### Band gap, effective electron mass, shear modulus and formation energy of crystals that contain gallium

We ran PBEsol calculations in the unnamed plane-wave code on 10 crystals that contain gallium, and the table shows the resulting band gap, effective electron mass, shear modulus and formation energy.

| crystal | structure | band gap (eV) | electron mass (mₑ) | shear modulus (GPa) | formation energy (eV/atom) |
|---|---|---|---|---|---|
| AlGa2InSb2AsP | Cm | 0.4 | 0.04 | 33.0 | -0.194 |
| ZnGa2SnN4 | I-42m | 0.7 | 0.09 | 83.4 | -0.303 |
| Ga2GeS | I-42d | 0.7 | 0.06 | 34.6 | -0.309 |
| Ga6SbAsP4 | Cm | 0.7 | 0.09 | 46.6 | -0.319 |
| AlGaInAsP2 | Cm | 1.0 | 0.10 | 39.4 | -0.343 |
| AlGa2AsN2 | C222_1 | 0.9 | 0.11 | 69.7 | -0.420 |
| Ga2Cu2Se3S | C2 | 0.3 | 0.05 | 32.5 | -0.495 |
| Sc4AlGa2InN8 | P2/m | 0.8 | 0.38 | 136.2 | -1.116 |
| MgGaInO4 | Imma | 2.2 | 0.26 | 67.1 | -2.043 |
| Sc2AlGa4InO12 | P1 | 2.7 | 0.31 | 54.9 | -2.393 |

As a rule of thumb for this table, a higher shear modulus goes along with a larger effective electron mass, though not in every case. One exception to this is ZnGa2SnN4, which has a higher shear modulus than Sc2AlGa4InO12 (83.4 GPa against 54.9 GPa), yet its effective electron mass of 0.09 mₑ is smaller than the 0.31 mₑ of Sc2AlGa4InO12. If we separate out the 3 crystals that contain nitrogen, their mean shear modulus is 96.4 GPa, against 44.0 GPa for the remainder of the table. The shear modulus ranges from 32.5 GPa for Ga2Cu2Se3S up to 136.2 GPa for Sc4AlGa2InN8.